Calculated with LDA+SOC in FLEUR, the Fermi velocity and density of states near the Fermi level of 6 crystals that contain molybdenum are listed here. Structures come from an earlier relaxation with PBEsol.

```
crystal           mean Fermi velocity (×10⁵ m/s)  DOS within 0.2 eV of the Fermi level (states/eV per atom)
AgMo (Pmma)                                3.835                                                      0.828
MoN (rock salt)                            6.301                                                      0.813
PtMo (Pmma)                                3.532                                                      0.742
IrMo (Pmma)                                5.405                                                      0.687
W2Mo (CdI2 type)                           7.580                                                      0.506
W2Mo (I4/mmm)                              7.075                                                      0.504
```

Broadly, Fermi velocity falls as density of states near the Fermi level rises. The tendency fails for AgMo and PtMo: density of states near the Fermi level 0.828 states/eV per atom against 0.742 states/eV per atom, Fermi velocity 3.835 ×10⁵ m/s against 3.532 ×10⁵ m/s. The crystal with the higher density of states near the Fermi level, AgMo, has the higher Fermi velocity. Density of states near the Fermi level ranges from 0.504 states/eV per atom for W2Mo (I4/mmm) to 0.828 states/eV per atom for AgMo.